For 12 crystals of three elements, the following table gives the density, formation energy and volume per atom. These values come from calculations with PBE, carried out in VASP. The column for mean atomic mass stands apart from the rest, because it is determined by the formula rather than obtained from the calculations.

| crystal | structure | mean atomic mass (u) | density (g/cm³) | formation energy (eV/atom) | volume per atom (Å³) |
|---|---|---|---|---|---|
| VPt4Mo | C2/m | 154.54 | 17.1 | −0.47 | 15.04 |
| PdIrSi2 | Pmn2_1 | 88.70 | 10.0 | −0.64 | 14.74 |
| ScCd2Ru | Heusler | 92.71 | 8.2 | 0.02 | 18.75 |
| AlCoNi6 | P4/mmm | 54.76 | 8.2 | −0.20 | 11.13 |
| AlCuRh | Fmmm | 64.48 | 7.6 | −0.19 | 14.11 |
| SrInBi | P6_3/mmc | 137.14 | 6.7 | −0.47 | 34.14 |
| Cd2HgTe3 | C222_1 | 134.70 | 6.1 | −0.36 | 36.45 |
| B6Sb5N | P31m | 57.31 | 6.0 | 0.41 | 15.78 |
| Zn4GeO5 | R3m | 41.41 | 5.2 | −1.26 | 13.14 |
| Mg2MoB6 | P6/mmm | 23.27 | 4.2 | −0.24 | 9.28 |
| Al2SiO5 | C2/c | 20.26 | 3.9 | −2.85 | 8.69 |
| Mg5TeSe4 | I-4m2 | 56.50 | 3.3 | −1.17 | 28.29 |

Cd2HgTe3 stands out with a volume per atom of 36.45 Å³, the largest in the table, while the volume per atom of Al2SiO5, at 8.69 Å³, is the smallest. On the whole, the mean atomic mass and the volume per atom rise together: where the mean atomic mass is higher, the volume per atom is mostly larger too, with some exceptions. A counterexample is provided by VPt4Mo, whose mean atomic mass of 154.54 u is higher than the 56.50 u of Mg5TeSe4, while its volume per atom (15.04 Å³) is nevertheless smaller than the 28.29 Å³ of Mg5TeSe4. Likewise, PdIrSi2 has a higher mean atomic mass than B6Sb5N, at 88.70 u compared with 57.31 u, and yet the volume per atom of PdIrSi2 (14.74 Å³) is smaller than that of B6Sb5N (15.78 Å³). Among the crystals in the table, 3 contain aluminium. Their mean volume per atom is 11.31 Å³, whereas the mean for the others is 20.62 Å³.